## Density of states near the Fermi level and work function of sheets that contain selenium

The following table holds calculated density of states near the Fermi level and work function for 13 sheets that contain selenium. We run all calculations with LDA in GPAW 26.7.0 with local orbitals. A relaxation with PBE+D3(BJ) provides the crystal structures for these calculations.

\begin{tabular}{lrrr}
\hline
crystal & form & DOS within 0.2 eV of the Fermi level (states/eV per atom) & work function (eV) \\
\hline
HfTaSe4 & single layer & 0.38 & 5.1 \\
TaBiSe2S2 & 2 layers & 0.24 & 5.8 \\
TaSnSe4 & 2 layers & 0.42 & 5.5 \\
NbSe2 & 5 layers & 0.91 & 5.9 \\
NbWSe4 & 2 layers & 0.54 & 5.7 \\
ZrSnSe4 & 2 layers & 0.26 & 6.0 \\
TaSe2 & 2 layers & 0.78 & 5.7 \\
TiWSe2S2 & 2 layers & 0.46 & 6.1 \\
TiSnSe4 & 2 layers & 0.23 & 5.9 \\
TaMoSe4 & 2 layers & 0.59 & 5.7 \\
ZrHfTe2Se2 & 2 layers & 0.21 & 5.2 \\
HfSnSe4 & 2 layers & 0.24 & 6.0 \\
TiSnSe2S2 & single layer & 0.18 & 6.1 \\
\hline
\end{tabular}

The density of states near the Fermi level does not follow the work function in any clear way here. NbSe2 shows the highest density of states near the Fermi level in the table, at 0.91 states/eV per atom, while TiSnSe2S2 has the lowest, at 0.18 states/eV per atom. Averaging the density of states near the Fermi level gives 0.27 states/eV per atom over the 5 crystals that contain tin and 0.51 states/eV per atom over the others.